Using SIESTA, we computed the electron affinity and band gap of 8 films with (010) faces that contain oxygen at the vdW-DF-cx level. The results are listed in the table. The geometries underlying these results were relaxed with PBEsol in a preceding step.

| crystal | crystal structure | film | electron affinity (eV) | band gap (eV) |
|---|---|---|---|---|
| TaVO5(010) | P2_1/m | 3.7 Å | 4.826 | 1.81 |
| MgZn3O4(010) | Cm | 8.1 Å | 4.008 | 1.88 |
| HfTiO4(010) | P2_12_12 | 5.1 Å | 3.607 | 2.99 |
| In2Ag3BiO6(010) | C2/m | 15.3 Å | 3.475 | 1.56 |
| MgZnO2(010) | C2/m | 6.0 Å | 3.450 | 1.15 |
| NbNO(010) | P2_1/c | 5.0 Å | 2.151 | 1.01 |
| LiLa2TaO6(010) | P2_1/c | 8.6 Å | 1.879 | 3.52 |
| ZrO2(010) | P2_1/c | 10.4 Å | 1.241 | 2.26 |

The largest band gap in the table belongs to LiLa2TaO6(010) (3.52 eV) and the smallest band gap to NbNO(010) (1.01 eV). The band gap does not follow the electron affinity in any clear way across the table.